This table collects our EAM results for the density and lattice parameter a of 11 crystals of space group Fm-3m that contain tantalum. We run all calculations in LAMMPS 22 Jul 2025.

| crystal | density (g/cm³) | a (Å) |
|---|---|---|
| Mg7Ta | 3.33 | 8.8789 |
| TaAu3 | 17.81 | 6.6033 |
| TiTa3 | 13.70 | 6.5909 |
| Ti3Ta | 7.58 | 6.5753 |
| Ta3W | 17.40 | 6.5220 |
| Ta3Mo | 15.35 | 6.5147 |
| TaW3 | 18.69 | 6.3854 |
| TaMo3 | 12.09 | 6.3618 |
| Ta3Fe | 15.76 | 6.3195 |
| TaNi3 | 12.24 | 5.7860 |
| TaFe3 | 11.97 | 5.7820 |

We find no clear link between density and lattice parameter a here. The lattice parameter a ranges from 5.7820 Å for TaFe3 to 8.8789 Å for Mg7Ta.